For 9 crystals of space group F222, the volume per atom, density and density of states near the Fermi level were calculated with PBEsol in the unnamed code. The values are collected in the following table.

| crystal | volume per atom (Å³) | density (g/cm³) | DOS within 0.2 eV of the Fermi level (states/eV per atom) |
|---|---|---|---|
| TiMoSi2Ge2 | 14.347 | 6.660 | 0.476 |
| GeSn | 22.688 | 7.002 | 0.456 |
| ScVSi4 | 14.082 | 4.093 | 0.422 |
| TaNbGe4 | 15.938 | 9.800 | 0.396 |
| TiVSi4 | 13.084 | 4.466 | 0.327 |
| ZrNbGe4 | 16.698 | 7.867 | 0.314 |
| HfNbGe4 | 16.525 | 9.411 | 0.308 |
| TiNbSi4 | 14.100 | 4.968 | 0.255 |
| TiTaSi4 | 14.051 | 6.720 | 0.253 |

Of all entries, TaNbGe4 shows the highest density and ScVSi4 the lowest, with values of 9.800 g/cm³ and 4.093 g/cm³. Crystals with a larger volume per atom tend to have a higher density as well.

GeSn and TaNbGe4 run against this tendency. GeSn has the larger volume per atom of the two (22.688 Å³ and 15.938 Å³), while its density is lower (7.002 g/cm³ and 9.800 g/cm³). TiNbSi4 and TiTaSi4 form a further exception: the larger volume per atom belongs to TiNbSi4 (14.100 Å³ compared with 14.051 Å³), yet its density is lower (4.968 g/cm³ compared with 6.720 g/cm³). Density is the mean atomic mass over the volume per atom. For a mass in u and a volume in Å³, the factor 1.6605 converts the quotient to g/cm³. With a volume per atom of 14.347 Å³ for TiMoSi2Ge2 and 14.082 Å³ for ScVSi4, the two crystals are almost equal in this respect. Their density, however, is 6.660 g/cm³ and 4.093 g/cm³.